Crystals of four elements: calculated Young's modulus, bulk modulus, longitudinal speed of sound and Debye temperature

This memo covers 12 crystals of four elements. Their Young's modulus, bulk modulus, longitudinal speed of sound and Debye temperature come from MACE-MPA-0 calculations run in MACE 0.3.16 and are given in the table that follows.

```
crystal      structure  Young's modulus (GPa)  bulk modulus (GPa)  longitudinal speed of sound (km/s)  elastic Debye temperature (K)
NiPd3Pt4Si8         Pm                 177.82              168.68                               5.140                          357.0
Sc2Ga4FeGe2     I4/mmm                 111.07               88.25                               4.921                          342.4
Y2FeCo3B4         C222                 252.67              147.32                               6.746                          585.2
ZnPb3Se2S2          Cm                  13.79               17.94                               2.075                           98.1
Mg3TeSeS          Imm2                  45.97               46.61                               4.757                          260.2
SrY4PbO8          Amm2                  98.74              103.03                               5.064                          333.6
CaZrSO2         P4/mmm                 104.65               77.18                               6.001                          425.8
Fe3CoNi5Pd3       Pmm2                 227.86              184.92                               5.702                          440.7
Ca4AsPO         P4/mmm                  93.90               57.55                               6.074                          419.4
Si4GePbN8           Pm                 175.65              141.47                               6.825                          535.8
HfSi2SnO8           Pm                 309.84              222.85                               7.694                          660.8
MgZn2CdO4         Amm2                  73.50               96.37                               5.197                          325.4
```

In most rows, a higher Young's modulus is paired with a higher bulk modulus. Treat this as a tendency, not a rule. When Sc2Ga4FeGe2 and SrY4PbO8 are compared, the tendency is reversed: Sc2Ga4FeGe2 has the higher Young's modulus, 111.07 GPa against 98.74 GPa, yet its bulk modulus is lower, 88.25 GPa against 103.03 GPa. Of the crystals listed, HfSi2SnO8 has the highest Young's modulus (309.84 GPa) and ZnPb3Se2S2 has the lowest Young's modulus (13.79 GPa). These results do not establish that each crystal can be made. Some of them exist only as calculated structures.